The following values of Fermi velocities for 9 crystals that contain nitrogen are calculated, not measured. The calculations used LDA as implemented in FLEUR MaX-R8.1. The geometries come from an earlier relaxation with r2SCAN+D3(BJ). The mean atomic mass is not a calculated result but follows directly from the formula.

| crystal | structure | mean atomic mass (u) | mean Fermi velocity (×10⁵ m/s) |
|---|---|---|---|
| Sr2N | R-3m | 63.08 | 4.6 |
| Mo2N | R-3m | 68.64 | 4.1 |
| MoN | C2/m | 54.98 | 4.7 |
| ZnSiN2 | P-6m2 | 30.37 | 5.3 |
| CuN2 | fluorite | 30.52 | 6.6 |
| Ca2N | R-3m | 31.39 | 4.5 |
| MoN | WC type | 54.98 | 6.3 |
| Ba2N | R-3m | 96.22 | 2.8 |
| MoN | rock salt | 54.98 | 6.2 |

The highest Fermi velocity here belongs to CuN2 (6.6 ×10⁵ m/s), and the lowest to Ba2N (2.8 ×10⁵ m/s). On the whole, the Fermi velocity tends to be lower where the mean atomic mass is higher. MoN (C2/m) does not follow this pattern: its mean atomic mass is higher than that of Ca2N (54.98 u against 31.39 u), yet its Fermi velocity is higher (4.7 ×10⁵ m/s against 4.5 ×10⁵ m/s). Going down the group for one element, as in Ca2N 4.5 ×10⁵ m/s, Sr2N 4.6 ×10⁵ m/s, Ba2N 2.8 ×10⁵ m/s, the Fermi velocity changes direction along the way.